A table of transverse speed of sound, Poisson's ratio and shear modulus for crystals of space group P2

For this part of the report we calculated the transverse speed of sound, Poisson's ratio and shear modulus of 10 crystals of space group P2 using PBEsol in the unnamed code, and the results are collected in the table.

```
crystal      transverse speed of sound (km/s)  Poisson's ratio  shear modulus (GPa)
ZrTiWSi6                                4.603             0.19                133.7
ZrTaVSi6                                4.599             0.19                133.8
ZrTaMoSi6                               4.544             0.19                140.9
Ta3Mo3CN5                               4.368             0.24                233.4
Ta3Mo3C5N                               4.202             0.25                208.1
TaNbGa2O8                               3.446             0.32                 83.9
MgTiTa2O8                               3.367             0.31                 80.7
TaNbIn2O8                               3.056             0.33                 67.7
Zn2TeSe                                 2.215             0.29                 30.4
Al2Ga2Sb2PN                             2.176             0.36                 22.6
```

Most of the time, the crystals whose shear modulus is higher are also the ones whose transverse speed of sound is higher. Ta3Mo3CN5 and ZrTiWSi6 depart from this pattern. The shear modulus is higher for Ta3Mo3CN5 (233.4 GPa) than for ZrTiWSi6 (133.7 GPa), yet the transverse speed of sound of Ta3Mo3CN5, at 4.368 km/s, is lower than the 4.603 km/s found for ZrTiWSi6. The shear modulus ranges from 22.6 GPa for Al2Ga2Sb2PN up to 233.4 GPa for Ta3Mo3CN5.